We calculated the band gap and volume per atom of 9 crystals of two elements with r2SCAN+rVV10, using VASP, and collected the results in the table below. The mean atomic mass column is derived from the formula alone and is not part of the computed results.

```
crystal     structure  band gap (eV)  mean atomic mass (u)  volume per atom (Å³)
H4C             I-42m            8.3                   3.2                   8.7
AlAs      zinc blende            1.7                  51.0                  22.7
PbS2             Pnnm            0.7                  90.4                  27.5
Be2Si    antifluorite            0.0                  15.4                  12.3
CsH         rock salt            2.5                  67.0                  31.1
TiO2         I4_1/amd            2.5                  26.6                  11.4
MoS2             Ibam            0.0                  53.4                  25.5
Al2Cu          I4/mcm            0.0                  39.2                  14.3
SrCl2             R3m            4.8                  52.8                  30.8
```

- The volume per atom is largest for CsH (31.1 Å³) and smallest for H4C (8.7 Å³).
- As a rule of thumb for this table, the higher the mean atomic mass, the larger the volume per atom, although the trend is not strict.
- For PbS2 against CsH it works the other way: the higher mean atomic mass belongs to PbS2 (90.4 u against 67.0 u), but the volume per atom of PbS2 is smaller (27.5 Å³ against 31.1 Å³).